**Volume per atom and minimum direct gap of crystals of three elements**

The table below lists the volume per atom and minimum direct gap of 13 crystals of three elements, all calculated with revPBE in SIESTA.

```
crystal  structure  volume per atom (Å³)  minimum direct gap (eV)
ScAlO3         R32                 10.46                     4.40
YTaO4        I-4m2                 15.22                     3.00
Zn6TeS5       P3m1                 22.72                     0.25
ZnWO4         P2/c                 11.72                     2.86
WMoO6         Amm2                 14.81                     1.49
CsCuF2        R-3m                 18.68                     0.65
SrTiO3    P6_3/mmc                 12.91                     1.76
ZrGeN2        R-3m                 13.41                     1.15
Sr2Cl2O       Cmmm                 24.96                     3.91
AlIn3N4      P-43m                 14.95                     0.49
BaTiO3        Amm2                 13.88                     3.08
LiRhO2       Fd-3m                 10.08                     1.31
HfP2S6        Fdd2                 28.75                     2.32
```

Of all entries, HfP2S6 has the largest volume per atom at 28.75 Å³, and LiRhO2 has the smallest volume per atom at 10.08 Å³. There is no obvious link between volume per atom and minimum direct gap among these crystals.